### Substitution energy and density of states near the Fermi level across point defects in crystals that contain selenium

We calculate the substitution energy and density of states near the Fermi level of 9 point defects in crystals that contain selenium with PBEsol, running Quantum ESPRESSO, and collect the results in this table.

<table>
<tr><th>crystal</th><th>crystal structure</th><th>defect</th><th>substitution energy (eV)</th><th>DOS within 0.4 eV of the Fermi level (states/eV per atom)</th></tr>
<tr><td>HgSn2Pb3Se6</td><td>P-1</td><td>Au-doped, cell of 36 atoms</td><td>1.5</td><td>0.25</td></tr>
<tr><td>PdSe2</td><td>Pa-3</td><td>Au-doped, cell of 24 atoms</td><td>1.0</td><td>0.56</td></tr>
<tr><td>ZrTiSeC</td><td>R3m</td><td>P-doped, cell of 28 atoms</td><td>0.4</td><td>0.36</td></tr>
<tr><td>NiSe</td><td>NiAs type</td><td>Co-doped, cell of 32 atoms</td><td>0.2</td><td>0.70</td></tr>
<tr><td>NiSe2</td><td>Pa-3</td><td>P-doped, cell of 24 atoms</td><td>0.0</td><td>0.59</td></tr>
<tr><td>TlMo6Se8</td><td>R-3</td><td>S-doped, cell of 30 atoms</td><td>-0.5</td><td>0.53</td></tr>
<tr><td>InMo6Se8</td><td>R-3</td><td>S-doped, cell of 30 atoms</td><td>-0.5</td><td>0.55</td></tr>
<tr><td>Cu3AsSe4</td><td>I-42m</td><td>Zn-doped, cell of 32 atoms</td><td>-0.6</td><td>0.39</td></tr>
<tr><td>CuSe2</td><td>Pa-3</td><td>Co-doped, cell of 24 atoms</td><td>-0.9</td><td>0.53</td></tr>
</table>

At 0.70 states/eV per atom, the density of states near the Fermi level of Co-doped NiSe is the highest in the table. Au-doped HgSn2Pb3Se6 sits at the other end with 0.25 states/eV per atom. We see no clear link between the substitution energy and the density of states near the Fermi level across this table.

Neutral defects only: the energies count atoms as exchanged with the pure elements.